Listed here are 12 crystals that contain tin with their density, volume per atom and formation energy. All values were calculated with HSE06 in VASP.

```
crystal,structure,density (g/cm³),volume per atom (Å³),formation energy (eV/atom)
MgAg2SnTe4,Ama2,5.3,33.73,-0.4295
SnO2,P6_3/mmc,2.9,28.44,-1.2954
Be2SiSnSb2As2,P1,5.0,23.08,-0.1207
SiSn3O8,P3,3.2,21.93,-1.7372
SnS2,Fd-3m,4.3,23.53,-0.4074
CdAu2SnS4,I-42m,6.5,24.19,-0.2543
SnO2,P6_322,3.4,24.77,-1.3382
Cd3SnO,Pm-3m,7.7,20.40,-0.1201
Si3SnO8,P3m1,2.4,19.26,-2.4944
Cu2HgSnSe4,I-42m,6.4,24.91,-0.3944
SnS,rock salt,5.1,24.33,-0.3291
ZnBeGeSnP4,Aem2,4.0,20.00,-0.2241
```

There is a tendency for the density to be higher where the formation energy is higher. Compared with MgAg2SnTe4, ZnBeGeSnP4 has the higher formation energy (-0.2241 eV/atom against -0.4295 eV/atom), but its density, 4.0 g/cm³, is lower than the 5.3 g/cm³ of MgAg2SnTe4. At 7.7 g/cm³, the density of Cd3SnO is the highest in the table, while Si3SnO8 has the lowest, 2.4 g/cm³. Whether every crystal listed here can actually be made is not something these calculations reveal, and some are known only on paper.